# Band gaps of crystals of three elements from calculation

For 8 crystals of three elements, the band gaps listed here were calculated with WC, using ABINIT 10.8.3. All structures had first been relaxed with LDA. Mean atomic masses are taken from the formula rather than from the calculations.

| crystal | structure | mean atomic mass (u) | band gap (eV) |
|---|---|---|---|
| BaZrO3 | cubic perovskite | 55 | 3.17 |
| HfTiO4 | I-4m2 | 48 | 2.34 |
| K2SeBr6 | Fm-3m | 71 | 1.29 |
| BaSnO3 | cubic perovskite | 61 | 1.01 |
| TaNbP2 | P3m1 | 84 | 0.00 |
| Au3PtIr2 | P4mm | 195 | 0.00 |
| Ag2Au3Pt | P4mm | 167 | 0.00 |
| TaNbN2 | P3m1 | 75 | 0.00 |

A higher mean atomic mass is, for the most part, accompanied by a smaller band gap. For BaZrO3, the mean atomic mass of 55 u exceeds the 48 u of HfTiO4, yet its band gap is larger, 3.17 eV against 2.34 eV, contrary to the trend. Among the 3 crystals that contain oxygen, the mean band gap is 2.17 eV, compared with 0.26 eV for the remaining ones.